# Calculated transverse speed of sound and longitudinal speed of sound of crystals that contain selenium

The following table collects calculated values of the transverse speed of sound and longitudinal speed of sound for 8 crystals that contain selenium. Each value was obtained with PBEsol, as implemented in VASP 6.6.1.

| crystal | structure | transverse speed of sound (km/s) | longitudinal speed of sound (km/s) |
|---|---|---|---|
| GaTlSe2 | I4/mcm | 1.518 | 2.78 |
| Cd4Te3Se | Amm2 | 1.575 | 3.29 |
| MgCdSe2 | Pmc2_1 | 1.800 | 3.93 |
| MgPb3Te2Se2 | R3m | 1.827 | 3.33 |
| MgPb3Se4 | Pm-3m | 2.045 | 3.61 |
| Zn2TeSe | Pmn2_1 | 2.134 | 4.02 |
| GaCdAsSe | R3m | 2.200 | 4.14 |
| Sr4SeO3 | Pm-3m | 3.108 | 5.22 |

The longitudinal speed of sound ranges from 2.78 km/s for GaTlSe2 to 5.22 km/s for Sr4SeO3. A higher longitudinal speed of sound usually goes together with a higher transverse speed of sound in this table. The tendency does not hold for MgCdSe2 and MgPb3Te2Se2: MgCdSe2 has the higher longitudinal speed of sound, 3.93 km/s against 3.33 km/s, but a lower transverse speed of sound, 1.800 km/s against 1.827 km/s.